The following table gives the band gap and density for 12 crystals of space group Pm that contain chlorine. The values are results of PBEsol calculations run in the unnamed code.

```
crystal,band gap (eV),density (g/cm³)
Ca4Cl5F3,4.76,2.8
Ca4ClF7,5.88,3.0
Cs4Sn4BrCl11,2.94,3.9
K2Ag4IBrCl4,1.94,4.1
Cs4Sn4Br5Cl7,2.73,4.2
CsKAg4IBrCl4,2.09,4.4
Ba4Cl5F3,5.12,4.4
BaSrIClF2,4.28,4.8
LaBr2Cl,3.28,4.8
Ag5PS4ICl,1.11,5.5
Ba2SrPbI2Cl2F4,3.81,5.5
BaPbIClF2,3.34,6.2
```

The largest band gap in the table belongs to Ca4ClF7 (5.88 eV), whereas the smallest band gap is found for Ag5PS4ICl (1.11 eV). No clear relation between band gap and density can be seen in this table.

A similar band gap does not imply a similar density. For LaBr2Cl and BaPbIClF2, the band gap is 3.28 eV and 3.34 eV, respectively, while the density is 4.8 g/cm³ and 6.2 g/cm³. A comparison of group means shows that the 3 crystals that contain silver average 1.71 eV in band gap, and the others 4.02 eV.

It is usual for PBEsol to give band gaps below those found by measurement.